Crystals of space group C222: computed density, mean nearest-neighbour distance and formation energy

For 16 crystals of space group C222, the density, mean nearest-neighbour distance and formation energy given here come from PBE calculations run in VASP 6.6.1. Values of mean atomic mass come from the chemical formula rather than from the calculations.

```
crystal      mean atomic mass (u)  density (g/cm³)  mean nearest-neighbour distance (Å)  formation energy (eV/atom)
ZrTi2NbO8                   33.99              4.4                               1.9946                     −3.0195
HfNbGe2O8                   45.39              5.9                               1.9833                     −2.2373
TiSn3O8                     44.33              5.4                               2.0218                     −1.9419
Zr2HfGeS8                   57.50              3.9                               2.4696                     −1.0586
Sr2NiCu3As4                 72.43              6.3                               2.6081                     −0.5477
ZrHf2TaSi8                  71.15              7.4                               2.6107                     −0.5135
ZrTaV2Si8                   49.89              5.8                               2.5422                     −0.4224
Nb2Al5Ga                    48.81              5.1                               2.7117                     −0.4095
Cd2HgTe3                   134.70              6.1                               2.8689                     −0.3574
AlGa4InAs6                  72.52              4.9                               2.5028                     −0.3432
ZrTaW2Si8                   72.04              8.1                               2.5386                     −0.3405
In3Ge2BiSe8                 95.03              6.0                               2.7084                     −0.2775
NbMo2Ge6                    80.07              8.4                               2.6571                     −0.1752
AuSn8Sb                    126.84              7.4                               2.9504                      0.0198
W2MoGe6                     99.93             10.7                               2.6660                      0.0743
SiSn                        73.40              5.5                               2.6944                      0.3108
```

Among these crystals, the highest formation energy belongs to SiSn and the lowest formation energy to ZrTi2NbO8. The formation energy tends to follow the mean atomic mass: a higher mean atomic mass usually comes with a higher formation energy. The tendency does not hold for Cd2HgTe3 and SiSn. With a higher mean atomic mass (134.70 u against 73.40 u), Cd2HgTe3 still has a lower formation energy (−0.3574 eV/atom against 0.3108 eV/atom). Averaged over the 3 crystals that contain oxygen, the formation energy is −2.3996 eV/atom, compared with −0.3108 eV/atom for the rest.

Measured volumes are usually slightly smaller than those from PBE, so the calculated densities come out slightly low.